Using VASP at the r2SCAN+D3(BJ) level, we calculated the lattice parameter c, effective electron mass, band gap and mean nearest-neighbour distance of 7 crystals with the rutile structure. The table summarizes the results.

```
crystal   c (Å)  electron mass (mₑ)  band gap (eV)  mean nearest-neighbour distance (Å)
GeO2     2.8848               0.256           2.36                                1.885
TeCl2    3.7188               0.655           1.11                                2.629
Na2S     4.3965               0.335           2.47                                2.663
TeBr2    3.8580               0.469           1.01                                2.781
SeI2     3.8890               0.501           1.05                                2.803
TeI2     4.0940               0.564           0.90                                2.986
Cs2S     5.5612               0.439           1.35                                3.396
```

A larger effective electron mass mostly goes with a smaller band gap. Compared with TeBr2, TeCl2 has a larger effective electron mass, 0.655 mₑ against 0.469 mₑ, and nevertheless a larger band gap, 1.11 eV against 1.01 eV. The band gap drops steadily as one element descends its group: TeCl2 1.11 eV, TeBr2 1.01 eV, TeI2 0.90 eV.